# Cohesive energies of crystals of two elements

Here are 8 crystals of two elements with their cohesive energies. The values come from LDA calculations run in the unnamed code. The mean atomic mass column isn't a calculated result. It follows directly from the formula.

\begin{tabular}{lrr}
\hline
crystal & mean atomic mass (u) & cohesive energy (eV/atom) \\
\hline
LuN (rock salt) & 94.5 & 7.5 \\
SiF4 (I-43m) & 20.8 & 5.8 \\
MoS2 (P-3m1) & 53.4 & 6.3 \\
BiTe (Fm-3m) & 168.3 & 3.5 \\
SnSb (Fm-3m) & 120.2 & 3.8 \\
TiS2 (P-3m1) & 37.3 & 6.1 \\
WSe2 (P-6m2) & 113.9 & 6.3 \\
ZnS (P6\_3mc) & 48.7 & 3.7 \\
\hline
\end{tabular}

Of all the crystals here, BiTe has the lowest cohesive energy, 3.5 eV/atom, and LuN the highest, 7.5 eV/atom. Mean atomic mass and cohesive energy show no clear connection in this set of crystals.